**Comparison of minimum direct gap, effective electron mass and formation energy across crystals that contain nitrogen**

For 11 crystals that contain nitrogen, the minimum direct gap, effective electron mass and formation energy were calculated with r2SCAN, using VASP, and the results are collected in the following table.

| crystal | structure | minimum direct gap (eV) | electron mass (mₑ) | formation energy (eV/atom) |
|---|---|---|---|---|
| InBN2 | P-4m2 | 1.1 | 0.18 | −0.097 |
| Sc4Ga3N7 | C2/m | 1.4 | 0.47 | −1.327 |
| Ca2TaN3 | C2/m | 1.7 | 0.36 | −1.474 |
| Al2Ga3InN6 | P-4m2 | 1.9 | 0.23 | −0.878 |
| Sc5Al3N8 | R-3m | 2.0 | 0.36 | −1.864 |
| Sc2GaInN4 | Pm | 2.0 | 0.21 | −1.123 |
| CaTiN2 | P3m1 | 2.3 | 2.17 | −1.378 |
| Sc3Al3Ga5BN12 | P31m | 2.7 | 0.27 | −1.137 |
| ScAl3Ga4N8 | Pm | 3.2 | 0.26 | −1.167 |
| Sc2AlGaN4 | P3m1 | 3.2 | 0.30 | −1.472 |
| Al5GaN6 | P3m1 | 4.0 | 0.31 | −1.519 |

At one end of the range lies InBN2, whose formation energy of −0.097 eV/atom is the highest in the table. At the other end lies Sc5Al3N8, with −1.864 eV/atom. The formation energy and the effective electron mass are seen to move in opposite directions in most cases, so that crystals with a higher formation energy tend to show a smaller effective electron mass. Exceptions do occur. For Sc4Ga3N7, a formation energy of −1.327 eV/atom is found together with an effective electron mass of 0.47 mₑ, and for Al5GaN6, a formation energy of −1.519 eV/atom together with an effective electron mass of 0.31 mₑ. Thus Sc4Ga3N7 has the higher formation energy, but its effective electron mass is larger. A further exception is given by CaTiN2 and Sc5Al3N8: CaTiN2 has the higher formation energy (−1.378 eV/atom against −1.864 eV/atom), yet its effective electron mass of 2.17 mₑ is larger than the 0.36 mₑ found for Sc5Al3N8. If the crystals that contain indium are taken separately, 3 in number, their mean formation energy is found to be −0.699 eV/atom, compared with −1.417 eV/atom for the remainder.

These calculations say nothing about whether each crystal can be made. Some of the crystals considered exist only on paper.